The table below collects the surface energy, electron affinity and band gap for 18 films with (11-20) faces that contain chlorine. Every value comes from a PBEsol calculation carried out in GPAW.

```
crystal             crystal structure    film  surface energy (J/m²)  electron affinity (eV)  band gap (eV)
Ba2PCl(11-20)                    R-3m   6.9 Å                   0.68                    2.38          0.533
Ca2SbCl(11-20)                   P3m1   9.2 Å                   0.50                    2.80          1.290
ZnCdNCl(11-20)                    R3m   3.5 Å                   0.38                    4.03          1.676
GeSnPCl(11-20)                    R3m   7.8 Å                   0.36                    4.24          0.426
Mg2PCl(11-20)                   P-6m2   4.5 Å                   0.32                    3.35          1.941
Li2HCl(11-20)                    R-3m  15.0 Å                   0.32                    1.77          3.659
Mg2AsCl(11-20)                    R3m   8.7 Å                   0.30                    4.40          0.885
Cu2AsCl(11-20)                   P3m1   5.0 Å                   0.22                    4.64          0.257
Na3YCl6(11-20)                    R-3   3.5 Å                   0.22                    2.18          4.524
PbHCl(11-20)                 P6_3/mmc   5.9 Å                   0.21                    3.68          0.512
Li2BrCl(11-20)                   P3m1  12.0 Å                   0.20                    2.01          5.172
CsNiCl3(11-20)               P6_3/mmc  10.6 Å                   0.19                    4.82          0.371
Cd2AsCl(11-20)                    R3m   4.4 Å                   0.15                    3.73          1.870
Tl2BrCl(11-20)                   R-3m   9.1 Å                   0.14                    2.69          2.807
Cs2TiBr3Cl3(11-20)                R3m  14.8 Å                   0.09                    4.77          1.699
LiCuBrCl(11-20)                  P3m1   5.8 Å                   0.08                    2.83          2.529
Mg2BrCl3(11-20)                 P-6m2  10.8 Å                   0.07                    3.63          2.989
CuCl(11-20)                  wurtzite   7.4 Å                   0.06                    3.99          1.356
```

Across the table, crystals with a larger band gap tend to have a smaller electron affinity, although the trend is not strict. An example that runs the other way is Cd2AsCl(11-20), whose band gap of 1.870 eV is larger than the 0.533 eV of Ba2PCl(11-20), while its electron affinity, 3.73 eV, is larger than the 2.38 eV found for Ba2PCl(11-20).